This report covers 8 crystals that contain silicon. Their effective electron mass, band gap and effective hole mass were obtained from MGGAC calculations carried out with VASP 6.6.1. The crystal structures were relaxed beforehand with r2SCAN, a different method from the one used for these values.

```json
[
  {"crystal": "Zn2Si2SbAs3", "structure": "C2", "electron mass (mₑ)": 0.27, "band gap (eV)": 1.6, "hole mass (mₑ)": 0.245},
  {"crystal": "ZnAg2SiS4", "structure": "Pmn2_1", "electron mass (mₑ)": 0.26, "band gap (eV)": 2.3, "hole mass (mₑ)": 1.139},
  {"crystal": "ZnSiSb2", "structure": "I-42d", "electron mass (mₑ)": 0.37, "band gap (eV)": 1.3, "hole mass (mₑ)": 0.209},
  {"crystal": "HfZn2SiO6", "structure": "R3", "electron mass (mₑ)": 0.38, "band gap (eV)": 4.4, "hole mass (mₑ)": 2.945},
  {"crystal": "Zn2SiSnO6", "structure": "R3", "electron mass (mₑ)": 0.28, "band gap (eV)": 3.2, "hole mass (mₑ)": 2.433},
  {"crystal": "ZnSiN2", "structure": "R-3m", "electron mass (mₑ)": 0.44, "band gap (eV)": 3.4, "hole mass (mₑ)": 0.687},
  {"crystal": "ZnSiSbAs", "structure": "I2_12_12_1", "electron mass (mₑ)": 0.21, "band gap (eV)": 1.3, "hole mass (mₑ)": 0.237},
  {"crystal": "Si3P4", "structure": "P-43m", "electron mass (mₑ)": 0.41, "band gap (eV)": 1.0, "hole mass (mₑ)": 0.350}
]
```

Crystals with a larger effective hole mass tend to have a larger band gap as well, though this is not a strict rule. The tendency does not hold for Si3P4 and ZnSiSb2. The effective hole mass of Si3P4 is larger, 0.350 mₑ compared with 0.209 mₑ, but its band gap, 1.0 eV, is smaller than that of ZnSiSb2, 1.3 eV. The largest band gap belongs to HfZn2SiO6 (4.4 eV), the smallest band gap to Si3P4 (1.0 eV). The 3 crystals that contain antimony have a mean band gap of 1.4 eV, the others one of 2.9 eV.